The values below are calculated with PBE in Quantum ESPRESSO and cover the maximum shift of a host atom and defect formation energy of 16 point defects in crystals that contain nitrogen.

```
crystal     crystal structure                                                                      defect  max. shift of a host atom (Å)  defect formation energy (eV)
TaNbN2                  P-6m2                                         Ta-on-Nb antisite, cell of 36 atoms                          0.012                          0.02
Nb2N                    P-31m                                            O interstitial, cell of 28 atoms                          0.064                         −1.26
Ti2N                 I4_1/amd                                                 N vacancy, cell of 29 atoms                          0.075                          0.49
Ti4C3N                   R-3m                                   C vacancy (site 2 of 2), cell of 31 atoms                          0.079                          1.01
Ge2SiN4                P2_1/m                           Si-on-Ge antisite (site 2 of 2), cell of 28 atoms                          0.092                         −2.40
Ge3N4                   I-43d                                                 N vacancy, cell of 27 atoms                          0.119                          2.32
ZrN                    I4/mmm  H interstitial, −0.75% biaxial strain in the (001) plane, cell of 33 atoms                          0.133                          1.47
Si2GeN4                P2_1/m                                                Ge vacancy, cell of 27 atoms                          0.147                          8.72
YSc2In2N5                 R3m                         N vacancy (next to 3 In and 3 Sc), cell of 29 atoms                          0.152                          1.84
Y3Sc4InN8                  Pm                                  Sc vacancy (site 3 of 4), cell of 31 atoms                          0.222                          8.59
YN                  rock salt                                           Cu interstitial, cell of 33 atoms                          0.292                          4.48
Li16Nb2N8O                R-3                         Li vacancy (next to 5 Li and 4 N), cell of 26 atoms                          0.297                          2.62
Ga4As3N                 P-43m                                         As-on-Ga antisite, cell of 32 atoms                          0.496                          0.94
Si3N4                   Fd-3m                                            N interstitial, cell of 29 atoms                          0.636                          8.07
TaMoN2                   Pmm2                                            O interstitial, cell of 33 atoms                          0.638                          3.88
Al5GaN6                    Cm                                           Al interstitial, cell of 25 atoms                          1.843                          7.26
```

Crystals with a larger maximum shift of a host atom tend to have a higher defect formation energy as well, although the trend is not strict. The As-on-Ga antisite in Ga4As3N departs from this trend: its maximum shift of a host atom is larger than that of the Ge vacancy in Si2GeN4 (0.496 Å against 0.147 Å), yet its defect formation energy is lower (0.94 eV against 8.72 eV). The O interstitial in TaMoN2 also departs from the trend. It has the larger maximum shift of a host atom (0.638 Å against 0.222 Å for the Sc vacancy in Y3Sc4InN8), yet its defect formation energy is lower (3.88 eV against 8.59 eV). The largest maximum shift of a host atom belongs to the Al interstitial in Al5GaN6, with 1.843 Å. At the other end, the maximum shift of a host atom of the Ta-on-Nb antisite in TaNbN2 is smallest, with 0.012 Å. We treat the defects as neutral and take the pure elements as the reservoirs for exchanged atoms.